Computed elastic constant C12, Debye temperature and Poisson's ratio for crystals of space group I4/mmm

For 12 crystals of space group I4/mmm, the table gives the elastic constant C12, Debye temperature and Poisson's ratio as EAM calculations in LAMMPS yield them. The calculations play no part in the mean atomic mass, which the formula already gives.

| crystal | C12 (GPa) | mean atomic mass (u) | elastic Debye temperature (K) | Poisson's ratio |
|---|---|---|---|---|
| ZrPt8 | 173 | 183.5 | 169.16 | 0.430 |
| Ta8Pd | 157 | 172.7 | 254.12 | 0.345 |
| AgW4 | 205 | 168.6 | 336.88 | 0.309 |
| WMo2 | 203 | 125.2 | 421.40 | 0.307 |
| AlPd7 | 151 | 96.5 | 279.61 | 0.378 |
| Fe2CoPt | 165 | 91.4 | 270.39 | 0.387 |
| TiMo2 | 146 | 79.9 | 449.32 | 0.294 |
| Al4Pt | 76 | 60.6 | 332.07 | 0.330 |
| Co2NiCu | 146 | 60.0 | 413.82 | 0.321 |
| FeCo4 | 74 | 58.3 | 369.74 | 0.354 |
| FeCo2Ni | 140 | 58.1 | 381.78 | 0.344 |
| Ti3Co4 | 129 | 54.2 | 356.85 | 0.361 |

The Poisson's ratio and the Debye temperature mostly move in opposite directions in this table. FeCo4 and Al4Pt run against this trend: FeCo4 has the higher Poisson's ratio (0.354 against 0.330), yet its Debye temperature is higher, 369.74 K against 332.07 K.

We also find the reverse behaviour for FeCo2Ni and AgW4: the Poisson's ratio of FeCo2Ni (0.344) is higher than that of AgW4 (0.309), but the Debye temperature of FeCo2Ni (381.78 K) is higher than that of AgW4 (336.88 K). Ta8Pd and FeCo2Ni have nearly the same Poisson's ratio, 0.345 and 0.344, but their Debye temperature differs clearly: 254.12 K against 381.78 K. Of the crystals in the table, 3 contain platinum. Their mean Debye temperature is 257.21 K, against 362.61 K for the remainder. The Debye temperature ranges from 169.16 K for ZrPt8 to 449.32 K for TiMo2.